### Tellurium-doped crystals with their computed change in volume per atom, maximum gap near the Fermi level and distance to the site's neighbours

Here you will find 20 tellurium-doped crystals with their change in volume per atom, maximum gap near the Fermi level and distance to the site's neighbours, each value calculated using HSE06 as implemented in the unnamed plane-wave code.

| crystal | crystal structure | defect | change in volume (%) | max. gap near the Fermi level (eV) | mean distance to neighbours (Å) |
|---|---|---|---|---|---|
| GeO2 | Pbcn | Te-doped, cell of 24 atoms | 6.7 | 2.4 | 2.0960 |
| MgO2 | Pa-3 | Te-doped, cell of 48 atoms | 4.4 | 1.9 | 2.3994 |
| MgO | rock salt | Te-doped, cell of 54 atoms | 4.4 | 2.6 | 2.3466 |
| PbTiO3 | P4mm | Te-doped, cell of 40 atoms | 3.4 | 3.3 | 2.0634 |
| SiC | P3m1 | Te-doped, cell of 40 atoms | 2.6 | 1.9 | 2.1125 |
| SnO2 | P4_2/mnm | Te-doped, cell of 24 atoms | 2.4 | 1.8 | 2.1362 |
| Bi2SeO2 | I4/mmm | Te-doped, cell of 25 atoms | 2.0 | 1.0 | 3.5798 |
| MgCd5S6 | P3m1 | Te-doped, cell of 36 atoms | 1.9 | 2.0 | 2.7779 |
| CdSe | wurtzite | Te-doped, cell of 36 atoms | 1.8 | 1.0 | 2.9604 |
| ZnS | P6_3mc | Te-doped, cell of 48 atoms | 1.7 | 2.7 | 2.5568 |
| SiO2 | I-42d | Te-doped, cell of 24 atoms | 1.6 | 5.5 | 1.9458 |
| CdS | wurtzite | Te-doped, cell of 48 atoms | 1.5 | 1.3 | 2.8448 |
| SnS2 | Fd-3m | Te-doped, cell of 48 atoms | 1.4 | 1.7 | 2.8487 |
| Ge3N4 | P6_3/m | Te-doped, cell of 28 atoms | 1.4 | 2.1 | 2.0822 |
| Cu2ZnSnSe4 | I-4 | Te-doped, cell of 32 atoms | 1.1 | 0.7 | 2.7136 |
| MgSe | zinc blende | Te-doped, cell of 54 atoms | 0.9 | 3.4 | 2.7381 |
| GeSe2 | I-42d | Te-doped, cell of 48 atoms | 0.9 | 2.5 | 2.5612 |
| HfO2 | P4_2/nmc | Te-doped, cell of 48 atoms | 0.7 | 4.6 | 2.1472 |
| Sr2ZnSb2 | Ibam | Te-doped, cell of 30 atoms | 0.1 | 0.4 | 2.9386 |
| WO3 | P4/ncc | Te-doped, cell of 32 atoms | −2.1 | 2.2 | 1.8805 |

Of all entries, Te-doped GeO2 has the largest change in volume per atom (6.7 %) and Te-doped WO3 has the smallest change in volume per atom (−2.1 %). If you sort the entries by distance to the site's neighbours, the change in volume per atom does not follow any clear pattern.